## Computed values of elastic constant C11 and Debye temperature for crystals with the rock-salt structure

The following table contains elastic constant C11 and Debye temperature for 8 crystals with the rock-salt structure. The values were calculated with SIESTA at the PW91 level.

| crystal | C11 (GPa) | elastic Debye temperature (K) |
|---|---|---|
| NbC | 659.91 | 764.7 |
| HfC | 515.27 | 540.5 |
| LaN | 209.64 | 404.8 |
| MgSe | 118.96 | 388.3 |
| LaO | 250.93 | 384.0 |
| MgTe | 90.62 | 281.7 |
| CdSe | 117.63 | 244.8 |
| PbSe | 118.21 | 196.9 |

Of all entries, the Debye temperature is highest for NbC (764.7 K) and lowest for PbSe (196.9 K). The Debye temperature is mostly higher where the elastic constant C11 is higher.

Against this trend, the Debye temperature of PbSe (196.9 K) is lower than that of MgTe (281.7 K), even though the elastic constant C11 of PbSe (118.21 GPa) is higher than that of MgTe (90.62 GPa). Averaged over the 3 crystals that contain selenium, the Debye temperature is 276.7 K. For the other crystals the average is 475.1 K.